Summary of band gap and formation energy across crystals of 5 elements

For 20 crystals of 5 elements, the table lists band gap and formation energy. These are calculated values, obtained with PBEsol in CP2K. Just to be clear, the mean atomic masses are not computed results but are simply derived from the formulae.

| crystal | structure | band gap (eV) | mean atomic mass (u) | formation energy (eV/atom) |
|---|---|---|---|---|
| BiSbAsPO10 | P1 | 1.1 | 42.62 | -1.2031 |
| Al4In2Sb4AsP | Cm | 0.0 | 77.54 | -0.1187 |
| BaSrHfTiO6 | I-4 | 2.5 | 54.73 | -3.3778 |
| In6SbAsP2N2 | P3m1 | 0.0 | 81.30 | 0.1130 |
| Al3Ga3Sb2As2P2 | Pm | 0.0 | 62.12 | -0.2353 |
| Li2ZnSiSe2S2 | C2 | 2.1 | 41.18 | -0.9030 |
| KPH2SO3 | Cm | 4.5 | 19.02 | -1.5973 |
| CoNi2PdSi2Ge2 | Pm | 0.0 | 60.52 | -0.4299 |
| Ti2PdPtSiGe | Pmm2 | 0.9 | 82.99 | -0.8212 |
| KLiTaNbO6 | C2 | 3.7 | 41.59 | -2.6500 |
| Zr2Ni4PdIrSi8 | Pm | 0.0 | 58.78 | -0.5735 |
| NbVGa2Pb4O12 | I4/mmm | 0.2 | 65.20 | -1.7799 |
| BaNa2MgP2O8 | P-3m1 | 4.8 | 28.40 | -2.5960 |
| Pb4TeSeSO | P2/m | 0.0 | 135.43 | -0.5394 |
| Al4NiCuRhRu | Pmm2 | 0.0 | 54.27 | -0.6533 |
| ScTaNbAlO8 | Cm | 3.3 | 39.48 | -3.0664 |
| Zr2HfTi2NbN6 | Amm2 | 0.0 | 52.80 | -1.8207 |
| ZnAg2SiSe2S2 | C2 | 0.6 | 66.41 | -0.3936 |
| Li2TaNbP2I2 | P-6m2 | 0.0 | 75.44 | -0.4734 |
| KBaNbSnO6 | F-43m | 2.7 | 48.40 | -2.3920 |

If you compare two crystals, the one with the larger band gap usually has the lower formation energy. ZnAg2SiSe2S2 has a larger band gap than Zr2HfTi2NbN6 (0.6 eV against 0.0 eV), but its formation energy, -0.3936 eV/atom, is higher than that of Zr2HfTi2NbN6, -1.8207 eV/atom. Comparing KPH2SO3 with BaSrHfTiO6 turns up another exception. The band gap of KPH2SO3 is larger at 4.5 eV, against 2.5 eV for BaSrHfTiO6, whereas its formation energy is higher, at -1.5973 eV/atom against -3.3778 eV/atom. The formation energy ranges from -3.3778 eV/atom for BaSrHfTiO6 up to 0.1130 eV/atom for In6SbAsP2N2. The 3 crystals that contain barium have a mean formation energy of -2.7886 eV/atom, compared with -1.0086 eV/atom for the rest.